# Crystals of space group P2/m that contain sulfur: density and lattice parameter b

Below are density and lattice parameter b for 7 crystals of space group P2/m that contain sulfur. All values come from PET-OMat-S+D3(BJ) calculations run in UPET.

```
crystal   density (g/cm³)  b (Å)
Mo2Se3S              6.66   3.24
ZrPtS4               5.76   3.60
Hf3TiS8              5.60   3.56
TiPtS4               5.59   3.49
Sb4Se3S3             5.40   3.96
HfSnS4               5.30   3.62
ZrSn3S8              4.33   3.66
```

For most crystals, the higher the density, the smaller the lattice parameter b. Compare ZrPtS4 and TiPtS4. With 5.76 g/cm³, the density of ZrPtS4 is higher than the 5.59 g/cm³ of TiPtS4, yet its lattice parameter b, 3.60 Å, is larger than 3.49 Å. At 6.66 g/cm³, the density of Mo2Se3S is the highest in the table. At 4.33 g/cm³, that of ZrSn3S8 is the lowest.